Table of density, bulk modulus, volume per atom and band gap for crystals that contain oxygen

Below are the calculated density, bulk modulus, volume per atom and band gap of 14 crystals that contain oxygen. All values come from N12 calculations in VASP.

| crystal | structure | density (g/cm³) | bulk modulus (GPa) | volume per atom (Å³) | band gap (eV) |
|---|---|---|---|---|---|
| BaSiO3 | cubic perovskite | 6.7 | 204 | 10.62 | 2.057 |
| BeO | rock salt | 3.6 | 256 | 5.81 | 8.774 |
| BaGeO3 | cubic perovskite | 7.2 | 159 | 11.85 | 0.000 |
| MgSiO3 | R3c | 4.1 | 241 | 8.18 | 6.024 |
| Rb2KNb3O9 | P3m1 | 5.3 | 99 | 13.24 | 2.685 |
| Mg2ZnCdO4 | R-3m | 5.9 | 163 | 10.15 | 2.049 |
| Rb2KTaNb2O9 | P3m1 | 6.1 | 109 | 13.11 | 2.585 |
| BaSrTi2O6 | R3m | 5.6 | 125 | 12.26 | 2.240 |
| BaO | rock salt | 6.1 | 75 | 20.80 | 2.154 |
| LuAuO2 | P6_3/mmc | 10.8 | 131 | 15.53 | 2.552 |
| K2O | rutile | 2.0 | 23 | 25.58 | 0.742 |
| BaTiO3 | cubic perovskite | 6.2 | 178 | 12.47 | 1.750 |
| MgTiO3 | R3c | 4.0 | 171 | 9.98 | 3.398 |
| PbO | rock salt | 10.6 | 97 | 17.53 | 0.000 |

BeO shows the highest bulk modulus in the table, 256 GPa, while K2O shows the lowest, 23 GPa. The bulk modulus and the volume per atom tend to run in opposite directions: a higher bulk modulus usually comes with a smaller volume per atom. BaSiO3 and MgTiO3 run against this tendency. The bulk modulus is 204 GPa for BaSiO3 and 171 GPa for MgTiO3, but the volume per atom of BaSiO3, 10.62 Å³, is larger than that of MgTiO3, 9.98 Å³. Rb2KTaNb2O9 and LuAuO2 form another exception. Although LuAuO2 has the higher bulk modulus of the two, at 131 GPa compared with 109 GPa, its volume per atom of 15.53 Å³ is larger than the 13.11 Å³ of Rb2KTaNb2O9.